The table below covers 15 crystals that contain lanthanum. The minimum direct gaps in it were calculated with HSE06, using VASP 6.6.1. Before these calculations, the crystal structures had already been relaxed with PBEsol. Unlike the other values, the mean atomic mass doesn't come from a calculation. The formula fixes it.

```
crystal	structure	minimum direct gap (eV)	mean atomic mass (u)
LaGaO3	R-3c	5.675	51.33
La5LuO9	R3	5.519	67.57
NaLaS2	R-3m	3.879	56.51
LaScAl2O6	Imm2	5.501	33.38
LaOF	P4/nmm	6.609	57.97
LaYSc2O6	P4/mmm	4.050	41.37
La5ScO9	R3	5.453	58.90
LaScIn2O6	P-6m2	3.012	50.95
KLaTiO4	P4/nmm	4.184	41.41
NaLaHf2O6	P4/mmm	5.313	61.49
LaCrO3	R-3c	4.500	47.78
LaScO3	I4/mcm	4.705	46.37
KLaTe2	R-3m	2.836	108.30
KLaHf2O6	Amm2	5.383	63.10
RbLaO2	R-3m	4.839	64.09
```

For minimum direct gap and mean atomic mass, there's no clear pattern across the table. For minimum direct gap, the two ends are LaOF at 6.609 eV and KLaTe2 at 2.836 eV.